Lattice parameter a and maximum atomic spin moment, calculated for crystals of space group P3m1

We calculated lattice parameter a and maximum atomic spin moment for 13 crystals of space group P3m1 with PBE+D3(BJ), running VASP. The values follow. The mean atomic mass column follows directly from each formula.

```
crystal,a (Å),max. spin moment of an atom (μB),mean atomic mass (u)
Ti2VMoS8,3.219,0.761,41.59
Ti3VSe3S5,3.319,0.817,49.31
VSnS4,3.471,1.108,49.65
VMo3Se3S5,3.196,0.730,61.33
V4Se7S,3.280,0.823,65.72
Nb3VSe8,3.399,0.896,80.12
V3WTeSe7,3.314,0.876,84.76
V2Pt2Se7S,3.600,1.431,89.74
VMoTe3S,3.419,0.703,93.63
VW2MoSe8,3.283,0.825,95.53
HfTaVSe6,3.514,1.205,98.25
TaMoTeSe3,3.401,0.255,106.90
NaIn2CuI8,4.168,0.098,110.95
```

Maximum atomic spin moment ranges from 0.098 μB for NaIn2CuI8 to 1.431 μB for V2Pt2Se7S. In these data, maximum atomic spin moment does not follow lattice parameter a in any clear way. Nb3VSe8 and TaMoTeSe3 match in lattice parameter a (3.399 Å against 3.401 Å) but not in maximum atomic spin moment (0.896 μB against 0.255 μB).